### Comparing crystals that contain sulfur by density and mean nearest-neighbour distance

Using LDA in VASP, we calculated the density and mean nearest-neighbour distance of 8 crystals that contain sulfur, and the results are collected in the table below. The mean atomic mass is given by the formula of each crystal, not by the calculations.

| crystal | density (g/cm³) | mean atomic mass (u) | mean nearest-neighbour distance (Å) |
|---|---|---|---|
| Sb4Te3S3 (P2/m) | 6.0 | 96.60 | 2.754 |
| In4TeSe2S (P3m1) | 5.7 | 97.11 | 2.643 |
| ReMoTe2S2 (P-6m2) | 8.5 | 100.25 | 2.550 |
| HgS (P6_3mc) | 7.8 | 116.33 | 2.526 |
| VMoTe2S2 (P-6m2) | 6.7 | 77.70 | 2.520 |
| TaS (NiAs type) | 12.0 | 106.50 | 2.487 |
| PtS (rock salt) | 12.4 | 113.57 | 2.478 |
| TiSeS (P-6m2) | 4.6 | 52.97 | 2.470 |

In this table, the mean nearest-neighbour distance does not rise or fall in any consistent way with the density. Sb4Te3S3 has the largest mean nearest-neighbour distance in the table, 2.754 Å, and TiSeS the smallest mean nearest-neighbour distance, 2.470 Å.